The table lists surface energy and mean nearest-neighbour distance for 6 films that contain osmium, all calculated with PBEsol in Quantum ESPRESSO.

```
crystal         crystal structure   film  surface energy (J/m²)  mean nearest-neighbour distance (Å)
ZrOs2(10-10)             P6_3/mmc  4.5 Å                    3.0                                2.626
TiOs(110)               CsCl type  8.7 Å                    3.2                                2.589
Cd3Os4Si3(100)               C2/m  7.0 Å                    1.5                                2.512
OsSbS(001)                 P2_1/c  5.8 Å                    1.3                                2.360
OsS2(100)                    Pnnm  4.5 Å                    2.4                                2.207
Ba2LiOsO6(110)              Fm-3m  5.7 Å                    0.7                                2.029
```

At the top of the range, ZrOs2(10-10) reaches a mean nearest-neighbour distance of 2.626 Å. At the bottom stands Ba2LiOsO6(110) with 2.029 Å. Crystals with a higher surface energy mostly have a larger mean nearest-neighbour distance as well, though not without exceptions. TiOs(110) runs against this: its surface energy is higher than that of ZrOs2(10-10) (3.2 J/m² against 3.0 J/m²), yet its mean nearest-neighbour distance, 2.589 Å, is smaller than the 2.626 Å of ZrOs2(10-10).